## Films that contain palladium: surface energy, mean nearest-neighbour distance and density of states near the Fermi level

Calculations with LDA in VASP were carried out for 10 films that contain palladium. The table lists the resulting surface energy, mean nearest-neighbour distance and density of states near the Fermi level.

| crystal | crystal structure | film | surface energy (J/m²) | mean nearest-neighbour distance (Å) | DOS within 0.2 eV of the Fermi level (states/eV per atom) |
|---|---|---|---|---|---|
| PdPtSi2(010) | Pmn2_1 | 11.1 Å | 1.9 | 2.393 | 0.29 |
| PdSi(001) | Pnma | 9.1 Å | 1.9 | 2.402 | 0.47 |
| PdPTe(010) | Cm | 5.4 Å | 0.9 | 2.404 | 0.61 |
| Ni5Pd2(100) | C2/m | 12.5 Å | 2.4 | 2.411 | 1.78 |
| Al3NiPd(11-20) | P3m1 | 8.1 Å | 1.8 | 2.426 | 0.39 |
| Co3Pd4(100) | C2/m | 10.5 Å | 2.2 | 2.489 | 1.23 |
| ZnPd(11-20) | R-3m | 5.7 Å | 1.7 | 2.504 | 0.47 |
| LaGa3Pd(100) | I-4m2 | 8.5 Å | 1.3 | 2.585 | 0.42 |
| Pd3Ir(10-10) | P-3m1 | 7.0 Å | 2.1 | 2.628 | 1.71 |
| HgPd(110) | P4/mmm | 10.6 Å | 1.2 | 2.775 | 0.34 |

No clear relation between the mean nearest-neighbour distance and the surface energy was found in this table. A pair with almost equal mean nearest-neighbour distance but distinct surface energy was PdPtSi2(010) and PdPTe(010): 2.393 Å and 2.404 Å, against 1.9 J/m² and 0.9 J/m².